### Crystals of space group I-42d compared by band gaps

The band gaps of 8 crystals of space group I-42d were calculated with optB88-vdW in VASP and are gathered in the table that follows. The geometries are taken from an earlier relaxation carried out with r2SCAN. No calculation lies behind the mean atomic mass, which is determined by the composition given in the formula.

```
crystal  mean atomic mass (u)  band gap (eV)
SiSnAs2                 74.16            0.0
BSi2As                  35.48            0.2
SiPbAs2                 96.28            0.0
ZnSiP2                  38.85            1.4
CdGeAs2                 83.72            0.0
Si2BP                   24.49            0.5
InAlN2                  42.45            1.5
BSi2Sb                  47.19            0.0
```

Crystals with a higher mean atomic mass tend to have a smaller band gap, though the trend is not strict. Not every pair follows it, however. For InAlN2 the mean atomic mass is 42.45 u and for BSi2As it is 35.48 u, so InAlN2 has the higher mean atomic mass, but its band gap of 1.5 eV is larger than the 0.2 eV found for BSi2As.